### The volume per atom and density of crystals that contain zinc, calculated

Calculated values of volume per atom and density follow for 14 crystals that contain zinc. Method: PBEsol. Program: VASP 6.6.1. The column of mean atomic mass needs no calculation, only the formula.

\begin{tabular}{lrrrr}
\hline
crystal & structure & volume per atom (Å³) & density (g/cm³) & mean atomic mass (u) \\
\hline
Zn2Hg6Te6SeS & R3m & 30.90 & 7.43 & 138.2 \\
Zn2Ga2C3 & R3m & 12.16 & 5.97 & 43.7 \\
Zn3SnO4 & Cm & 13.05 & 6.03 & 47.4 \\
VZnAs & C2 & 14.10 & 7.51 & 63.7 \\
MgZnAu2Pt8 & Cm & 15.27 & 18.53 & 170.4 \\
Sr3Zn6SbAs5 & P31m & 22.60 & 5.64 & 76.8 \\
Hf4ZnAl2Ga4Ag & P-1 & 16.52 & 10.22 & 101.7 \\
Zn3BeTe4 & P3m1 & 26.48 & 5.61 & 89.4 \\
ZnPb3Te4 & Cmmm & 30.68 & 8.10 & 149.7 \\
Zn8Te7Se & Pmm2 & 27.22 & 5.70 & 93.5 \\
Zn3Ga2Pt3 & Pmm2 & 14.50 & 13.18 & 115.1 \\
ZnO & P4\_2/mmc & 11.91 & 5.67 & 40.7 \\
ZnWS4 & P2/c & 20.39 & 5.12 & 62.9 \\
Zn3Sb2O8 & P2\_1/c & 13.37 & 5.42 & 43.7 \\
\hline
\end{tabular}

Crystals with a higher density mostly have a higher mean atomic mass as well. Zn2Ga2C3 goes against this. Its density is higher than that of Zn3BeTe4 (5.97 g/cm³ against 5.61 g/cm³), yet its mean atomic mass is lower (43.7 u against 89.4 u). More room per atom makes Zn3BeTe4 less dense than Zn2Ga2C3: 26.48 Å³, compared with 12.16 Å³. That outweighs the greater mean atomic mass of Zn3BeTe4, since density is mean atomic mass divided by volume per atom.